# Elastic constant C11 and minimum direct gap across crystals that contain thallium

For 6 crystals that contain thallium, we calculated the elastic constant C11 and minimum direct gap with r2SCAN, using the unnamed code, and collect the results here. The mean atomic mass is not a calculated result but follows from the formula.

```json
[
  {"crystal": "YTlO3", "structure": "R32", "C11 (GPa)": 228.5, "minimum direct gap (eV)": 1.75, "mean atomic mass (u)": 68.26},
  {"crystal": "Y3ZnTlP4", "structure": "P-43m", "C11 (GPa)": 63.3, "minimum direct gap (eV)": 2.04, "mean atomic mass (u)": 73.37},
  {"crystal": "TlCl", "structure": "rock salt", "C11 (GPa)": 47.8, "minimum direct gap (eV)": 2.72, "mean atomic mass (u)": 119.91},
  {"crystal": "TlBr", "structure": "rock salt", "C11 (GPa)": 44.1, "minimum direct gap (eV)": 2.51, "mean atomic mass (u)": 142.14},
  {"crystal": "TlI", "structure": "rock salt", "C11 (GPa)": 39.9, "minimum direct gap (eV)": 2.47, "mean atomic mass (u)": 165.64},
  {"crystal": "Tl2ICl", "structure": "P4/mmm", "C11 (GPa)": 26.8, "minimum direct gap (eV)": 2.11, "mean atomic mass (u)": 142.78}
]
```

The highest elastic constant C11 in the table belongs to YTlO3 (228.5 GPa), the lowest to Tl2ICl (26.8 GPa). As the mean atomic mass rises, the elastic constant C11 mostly drops, though not in every case. Despite a mean atomic mass of 165.64 u, higher than the 142.78 u of Tl2ICl, TlI has an elastic constant C11 of 39.9 GPa, which is higher than the 26.8 GPa of Tl2ICl. The series TlCl 47.8 GPa, TlBr 44.1 GPa, TlI 39.9 GPa shows the elastic constant C11 going down at each step down the group.